For 11 crystals of space group I4/mmm, the table gives the density, mean nearest-neighbour distance and minimum direct gap obtained from r2SCAN+D3(BJ) calculations in VASP 6.6.1. The column of mean atomic mass needs no calculation, since it follows from the formula.

| crystal | density (g/cm³) | mean nearest-neighbour distance (Å) | minimum direct gap (eV) | mean atomic mass (u) |
|---|---|---|---|---|
| HgCl | 7.19 | 2.4579 | 3.33 | 118.02 |
| HgBr | 7.66 | 2.5886 | 2.87 | 140.25 |
| PbF4 | 6.58 | 2.0461 | 2.73 | 56.64 |
| HgF | 10.11 | 2.1775 | 2.72 | 109.79 |
| HgI | 7.58 | 2.6966 | 2.19 | 163.75 |
| Ca4P2O | 2.64 | 2.5137 | 1.84 | 34.04 |
| Ca4As2O | 3.46 | 2.5556 | 1.80 | 46.59 |
| BaS2 | 3.99 | 2.4736 | 1.61 | 67.15 |
| Ca4Bi2O | 5.42 | 2.6933 | 1.47 | 84.90 |
| Ca4CI4 | 4.30 | 2.9250 | 0.39 | 75.55 |
| Na2La2AsCl5 | 3.05 | 2.8329 | 0.29 | 57.60 |

- At 2.9250 Å, the mean nearest-neighbour distance of Ca4CI4 is the largest in the set. That of PbF4, 2.0461 Å, is the smallest.
- In general, a larger mean nearest-neighbour distance goes with a smaller minimum direct gap in this table.
- With a mean nearest-neighbour distance of 2.5886 Å, HgBr exceeds BaS2 (2.4736 Å) in this respect, yet the minimum direct gap of HgBr, 2.87 eV, is larger than that of BaS2, 1.61 eV.